Substitution energy, change in volume per atom and distance to the site's neighbours of chromium-doped crystals that contain silicon

The table lists the substitution energy, change in volume per atom and distance to the site's neighbours of 7 chromium-doped crystals that contain silicon, calculated with PBEsol in the unnamed plane-wave code.

\begin{tabular}{lrrrrr}
\hline
crystal & crystal structure & defect & substitution energy (eV) & change in volume (\%) & mean distance to neighbours (Å) \\
\hline
ZrSiO4 & I4\_1/amd & Cr-doped, cell of 48 atoms & 3.790 & 0.96 & 1.74 \\
SiO2 & P4\_2/mnm & Cr-doped, cell of 48 atoms & 3.113 & 1.14 & 1.87 \\
SiC & P6\_3mc & Cr-doped, cell of 48 atoms & 2.858 & 0.49 & 1.94 \\
Si & diamond & Cr-doped, cell of 54 atoms & 2.744 & 0.12 & 2.37 \\
LaFeSi & P4/nmm & Cr-doped, cell of 24 atoms & 1.045 & 0.79 & 2.40 \\
Ti2MoSi2 & P4/mbm & Cr-doped, cell of 30 atoms & 0.634 & -0.76 & 2.49 \\
MoSi2 & I4/mmm & Cr-doped, cell of 27 atoms & 0.629 & -1.20 & 2.56 \\
\hline
\end{tabular}

- Among these crystals, the substitution energy is highest for Cr-doped ZrSiO4 and lowest for Cr-doped MoSi2, at 3.790 eV and 0.629 eV respectively.
- Ranking the crystals by distance to the site's neighbours gives the same sequence as ranking them by substitution energy, only turned around.
- A similar distance to the site's neighbours does not guarantee a similar substitution energy. Cr-doped Si (2.37 Å) and Cr-doped LaFeSi (2.40 Å) are close in distance to the site's neighbours, yet their substitution energy is 2.744 eV and 1.045 eV.

These are neutral defects, and the stated energies correspond to exchanging atoms with the pure elements.